### Computed surface energy and mean nearest-neighbour distance of films with (010) faces

The table lists surface energy and mean nearest-neighbour distance for 13 films with (010) faces, all calculated with MACE-MPA-0+D3(BJ) in MACE 0.3.16.

```json
[
  {"crystal": "BiSI(010)", "crystal structure": "Pnma", "film": "6.2 Å", "surface energy (J/m²)": 0.554, "mean nearest-neighbour distance (Å)": 2.724},
  {"crystal": "Bi4PClO4(010)", "crystal structure": "C2/m", "film": "3.8 Å", "surface energy (J/m²)": 0.599, "mean nearest-neighbour distance (Å)": 2.265},
  {"crystal": "InS(010)", "crystal structure": "Pnnm", "film": "5.3 Å", "surface energy (J/m²)": 0.687, "mean nearest-neighbour distance (Å)": 2.740},
  {"crystal": "NbBiO4(010)", "crystal structure": "P2/c", "film": "11.5 Å", "surface energy (J/m²)": 0.687, "mean nearest-neighbour distance (Å)": 1.991},
  {"crystal": "BaSr4O5(010)", "crystal structure": "Immm", "film": "7.8 Å", "surface energy (J/m²)": 0.700, "mean nearest-neighbour distance (Å)": 2.554},
  {"crystal": "Ga3In2As5(010)", "crystal structure": "Cm", "film": "6.2 Å", "surface energy (J/m²)": 0.732, "mean nearest-neighbour distance (Å)": 2.485},
  {"crystal": "Ga5AsP4(010)", "crystal structure": "Cm", "film": "5.9 Å", "surface energy (J/m²)": 0.972, "mean nearest-neighbour distance (Å)": 2.336},
  {"crystal": "Ga3SbP2(010)", "crystal structure": "Imm2", "film": "6.1 Å", "surface energy (J/m²)": 1.025, "mean nearest-neighbour distance (Å)": 2.381},
  {"crystal": "HfTiO4(010)", "crystal structure": "P2_12_12", "film": "10.1 Å", "surface energy (J/m²)": 1.383, "mean nearest-neighbour distance (Å)": 1.904},
  {"crystal": "SnSiO4(010)", "crystal structure": "Cmmm", "film": "13.0 Å", "surface energy (J/m²)": 1.465, "mean nearest-neighbour distance (Å)": 1.858},
  {"crystal": "GaInN2(010)", "crystal structure": "Pmc2_1", "film": "5.8 Å", "surface energy (J/m²)": 1.578, "mean nearest-neighbour distance (Å)": 1.972},
  {"crystal": "ZrHfO4(010)", "crystal structure": "P2_1/m", "film": "5.4 Å", "surface energy (J/m²)": 1.872, "mean nearest-neighbour distance (Å)": 2.082},
  {"crystal": "GaAlN2(010)", "crystal structure": "Cm", "film": "6.3 Å", "surface energy (J/m²)": 2.234, "mean nearest-neighbour distance (Å)": 1.853}
]
```

Of all entries, GaAlN2(010) comes out with the highest surface energy (2.234 J/m²) and BiSI(010) with the lowest surface energy (0.554 J/m²). Crystals with a larger mean nearest-neighbour distance tend to have a lower surface energy, though not in every case. Not every pair follows the tendency. The mean nearest-neighbour distance of Ga3SbP2(010) is larger than that of NbBiO4(010) (2.381 Å versus 1.991 Å), while its surface energy of 1.025 J/m² is higher than the 0.687 J/m² of NbBiO4(010).